The band gap and volume per atom of crystals of two elements

This section treats 11 crystals of two elements. The table gives their band gap and volume per atom, each computed with r2SCAN+rVV10+SOC in the unnamed plane-wave code.

| crystal | structure | band gap (eV) | volume per atom (Å³) |
|---|---|---|---|
| CCl4 | C2/c | 4.54 | 24.189 |
| ZrS2 | CdI2 type | 1.16 | 22.845 |
| WS2 | P6_3/mmc | 1.08 | 18.108 |
| InSe | P6_3/mmc | 0.84 | 29.555 |
| PtSe2 | CdI2 type | 0.00 | 21.263 |
| PbSe | rock salt | 0.00 | 28.722 |
| WTe2 | Pa-3 | 0.00 | 24.516 |
| SiGe | Iba2 | 0.00 | 19.414 |
| HgSe | zinc blende | 0.00 | 28.696 |
| BaSi2 | CdI2 type | 0.00 | 25.226 |
| ZrC | NiAs type | 0.00 | 12.969 |

We find no clear connection between the band gap and the volume per atom of these crystals. For the volume per atom, InSe marks the upper end of the table at 29.555 Å³, and ZrC marks the lower end at 12.969 Å³.